# Surface energy, minimum direct gap and ionisation energy for films that contain sulfur

Here are surface energy, minimum direct gap and ionisation energy for 9 films that contain sulfur. The calculations used PBE and were carried out in VASP 6.6.1.

```
crystal          crystal structure    film  surface energy (J/m²)  minimum direct gap (eV)  ionisation energy (eV)
Pb2SeS(11-20)                 P3m1   7.6 Å                  0.106                    1.748                     4.7
Sn2Pb3S5(010)                 C2/m   4.2 Å                  0.129                    1.706                     4.8
ZnCdHgS3(11-20)               P3m1   4.1 Å                  0.189                    1.902                     5.9
TiS2(110)                   Pca2_1  12.7 Å                  0.253                    0.567                     5.5
Zn2SeS(11-20)                  R3m   4.0 Å                  0.253                    2.617                     6.0
BeCd2Se2S(010)                Imm2  18.4 Å                  0.314                    1.221                     5.4
Mg5TeSe3S(100)                Imm2   4.3 Å                  0.352                    2.486                     5.7
ZnCd2SeS2(010)                Imm2   6.2 Å                  0.366                    1.534                     5.7
ScTlS2(11-20)             P6_3/mmc   7.6 Å                  0.451                    1.846                     4.7
```

In this table, ionisation energy and surface energy show no clear relation. The surface energy ranges from 0.106 J/m² for Pb2SeS(11-20) to 0.451 J/m² for ScTlS2(11-20).